### Values of work function, density of states near the Fermi level and surface energy calculated for films with (001) faces

For 9 films with (001) faces, the work function, density of states near the Fermi level and surface energy were calculated with PBEsol. The calculations were performed with VASP, and the results are collected in the table.

| crystal | crystal structure | film | work function (eV) | DOS within 0.2 eV of the Fermi level (states/eV per atom) | surface energy (J/m²) |
|---|---|---|---|---|---|
| La(001) | fcc | 15.3 Å | 2.88 | 1.58 | 0.8 |
| FeCo4(001) | C2/m | 15.8 Å | 4.66 | 1.04 | 2.9 |
| VW2(001) | Fmmm | 13.0 Å | 4.89 | 0.70 | 3.3 |
| CoWB(001) | Pnma | 9.8 Å | 4.28 | 0.65 | 4.3 |
| HfTi2V2N5(001) | Immm | 22.4 Å | 3.08 | 0.63 | 2.8 |
| RuO2(001) | rutile | 7.7 Å | 4.37 | 0.49 | 2.0 |
| Zn2Al3(001) | C2/m | 17.9 Å | 4.26 | 0.34 | 1.1 |
| Ta2NbC3(001) | I4/mmm | 20.0 Å | 3.85 | 0.30 | 1.6 |
| SiP2(001) | Pa-3 | 8.5 Å | 4.97 | 0.09 | 0.7 |

The work function is largest for SiP2(001) (4.97 eV) and smallest for La(001) (2.88 eV). No clear relation between the density of states near the Fermi level and the work function is apparent in this table.